The formation energy and volume per atom of crystals of space group P4_2/mnm that contain oxygen

The table below lists the formation energy and volume per atom of 13 crystals of space group P4_2/mnm that contain oxygen, all calculated with SevenNet-l3i5 in SevenNet 0.13.0.

```
crystal	formation energy (eV/atom)	volume per atom (Å³)
Na3AgO3	-0.99	15.3
HgBi2O6	-0.63	15.0
Na3AuO3	-1.08	15.0
Na3CuO3	-1.15	13.7
ZnBi2O6	-0.92	13.5
ZnO	-1.41	13.0
SnO2	-1.64	12.6
NbO2	-2.40	12.2
TaO2	-2.57	12.0
Ta2ZnO6	-2.52	11.9
MgTa2O6	-2.86	11.8
MgSb2O6	-1.76	11.6
BeO	-2.74	7.3
```

The formation energy ranges from -2.86 eV/atom for MgTa2O6 to -0.63 eV/atom for HgBi2O6. Crystals with a larger volume per atom tend to have a higher formation energy as well, although the relation is not strict. The comparison of TaO2 with MgSb2O6 runs against this pattern. Although TaO2 has a larger volume per atom (12.0 Å³ versus 11.6 Å³), its formation energy of -2.57 eV/atom is lower than that of MgSb2O6 (-1.76 eV/atom). The formation energy does not change in one direction along the series Na3CuO3 -1.15 eV/atom, Na3AgO3 -0.99 eV/atom, Na3AuO3 -1.08 eV/atom, even though only one element is replaced by the next one down its group. Averaged over the 3 crystals that contain tantalum, the formation energy is -2.65 eV/atom. For the remaining crystals the mean is -1.47 eV/atom.